Each row is one of 9 crystals of space group P3m1 that contain sulfur, with its lattice parameter a and maximum zone-centre phonon frequency without LO shift as calculated with WC in SIESTA 5.4.2.

| crystal | a (Å) | max. phonon at Γ, no LO shift (cm⁻¹) |
|---|---|---|
| Hg2SeS | 4.276 | 254.9 |
| CdHgSeS | 4.268 | 265.3 |
| HgPbS2 | 4.206 | 291.4 |
| Sn2SeS | 4.028 | 212.8 |
| Zn3HgSeS3 | 3.940 | 338.2 |
| Zn3CdSeS3 | 3.914 | 335.7 |
| LiAlS2 | 3.781 | 560.6 |
| CuAsS2 | 3.698 | 357.9 |
| GaCuS2 | 3.546 | 391.4 |

Of all the crystals here, Hg2SeS gives the largest lattice parameter a, 4.276 Å, and GaCuS2 the smallest lattice parameter a, 3.546 Å. Most of the time, the crystal with the larger lattice parameter a is the one with the lower maximum zone-centre phonon frequency without LO shift. One exception is CdHgSeS against Sn2SeS: CdHgSeS has the larger lattice parameter a (4.268 Å against 4.028 Å), yet its maximum zone-centre phonon frequency without LO shift is higher, 265.3 cm⁻¹ against 212.8 cm⁻¹.

So keep in mind that some of these crystals exist only on paper. Calculations of this kind cannot say whether all of them can be made.